**Calculated values of band gap, density and effective electron mass for crystals of three elements**

Calculations with PBE in GPAW supply the band gap, density and effective electron mass of 16 crystals of three elements, and the table collects the results.

```
crystal    structure  band gap (eV)  density (g/cm³)  electron mass (mₑ)
Ge3Sn3N8        R-3m          0.701              6.8                0.11
TlCu7O4         P2/m          0.527              6.5                0.20
Cd5Pb3Te8         Cm          0.965              6.3                0.23
LiAg3I4         C2/m          1.183              6.0                0.34
NaBiSe2         R-3m          1.062              5.9                0.17
LaNbO4          Cmmm          2.005              5.5                0.84
TlGeI3        P2_1/m          1.937              5.2                0.37
HfSnS4          Imma          0.341              4.9                0.18
NaCrSe2         R-3m          0.794              4.6                0.39
MgZnBr4         Cmmm          2.173              4.1                0.28
K2PtBr4       P4/mmm          1.405              3.9                0.75
MgTiO3        I4/mcm          2.178              3.7                0.81
K2AgSb          Cmcm          1.173              3.6                0.42
CsRbI2          R-3m          3.818              3.5                0.35
Mg3ZnF8         Pmmm          5.333              3.5                0.56
Mg2H3F          Imma          4.409              1.8                0.66
```

A general trend links the two properties, in that a larger effective electron mass usually comes with a larger band gap. A counterexample is provided by K2PtBr4, whose effective electron mass of 0.75 mₑ is larger than the 0.35 mₑ of CsRbI2, while its band gap (1.405 eV) is nevertheless smaller than the 3.818 eV of CsRbI2. If we separate out the 3 crystals that contain oxygen, their mean effective electron mass is 0.62 mₑ, while the others average 0.37 mₑ.